### Calculated gap between filled and empty levels and maximum atomic spin moment for point defects in crystals that contain bromine

Each of the 9 point defects in crystals that contain bromine in the table was calculated with PBE+D3(BJ) in GPAW 26.7.0, and the columns give the gap between filled and empty levels and maximum atomic spin moment that came out.

\begin{tabular}{lrrrr}
\hline
crystal & crystal structure & defect & gap between filled and empty levels (eV) & max. spin moment of an atom (μB) \\
\hline
VBrCl & Cm & Se-doped, cell of 36 atoms & 0.048 & 2.41 \\
NiBr2 & R-3m & 14.3\% In & 0.000 & 1.34 \\
InBrO & Pmmn & 12.5\% S & 0.342 & 0.45 \\
CdHgI2Br2 & P-4m2 & S-doped, cell of 24 atoms & 0.000 & 0.38 \\
BeBr2 & Ibam & Sb-doped, cell of 30 atoms & 0.898 & 0.31 \\
MgBr2 & CdI2 type & Te-doped, −0.5\% biaxial strain in the (0001) plane, cell of 27 atoms & 0.000 & 0.31 \\
NbSeSBr2 & C2/m & Sb-doped, cell of 30 atoms & 0.156 & 0.30 \\
MoTe4Br & P-1 & Bi-doped, cell of 24 atoms & 0.000 & 0.30 \\
AuBr & P4\_2/ncm & Zn-doped, cell of 32 atoms & 0.000 & 0.20 \\
\hline
\end{tabular}

In this table the gap between filled and empty levels and the maximum atomic spin moment show no clear relation to each other. The largest maximum atomic spin moment belongs to Se-doped VBrCl (2.41 μB), the smallest maximum atomic spin moment to Zn-doped AuBr (0.20 μB).